# Table of calculated electron affinity and band gap for films that contain oxygen

This section reports calculated electron affinity and band gap for 14 films that contain oxygen. All values were obtained with PBE+D3 as implemented in GPAW. All calculations were performed on structures that had been relaxed beforehand with PBEsol.

| crystal | crystal structure | film | electron affinity (eV) | band gap (eV) |
|---|---|---|---|---|
| Sn3PbO8(100) | Cmmm | 10.2 Å | 6.628 | 0.5 |
| AgIO4(100) | I-42m | 7.8 Å | 5.963 | 0.5 |
| SnSiO4(100) | Pmn2_1 | 8.9 Å | 5.793 | 0.6 |
| CdO(110) | zinc blende | 10.8 Å | 5.265 | 0.4 |
| GaInO3(0001) | R-3 | 18.8 Å | 4.600 | 1.7 |
| SiO2(0001) | P3_221 | 9.1 Å | 4.553 | 3.8 |
| Mg2ZnCdO4(11-20) | P3m1 | 8.3 Å | 4.057 | 1.6 |
| Cd2H2BrClO2(11-20) | P3m1 | 9.2 Å | 4.031 | 2.7 |
| Li2AlGaO4(010) | C2/m | 4.3 Å | 3.236 | 2.0 |
| Si2N2O(110) | Cmc2_1 | 9.4 Å | 3.012 | 3.7 |
| TeO2(001) | P4_32_12 | 9.3 Å | 2.816 | 2.4 |
| Lu2O3(0001) | P-3m1 | 11.3 Å | 2.587 | 3.8 |
| MgO(110) | rock salt | 17.9 Å | 2.424 | 2.2 |
| BeO(001) | P4_2/mnm | 4.0 Å | 1.900 | 4.8 |

In general, the electron affinity is smaller where the band gap is larger, with some exceptions. The tendency does not hold for SiO2(0001) and MgO(110): with 3.8 eV the band gap of SiO2(0001) is larger than the 2.2 eV of MgO(110), while the electron affinity of SiO2(0001), 4.553 eV, is larger than that of MgO(110), 2.424 eV. No crystal in the table exceeds the electron affinity of Sn3PbO8(100), which is 6.628 eV, and none falls below that of BeO(001), which is 1.900 eV.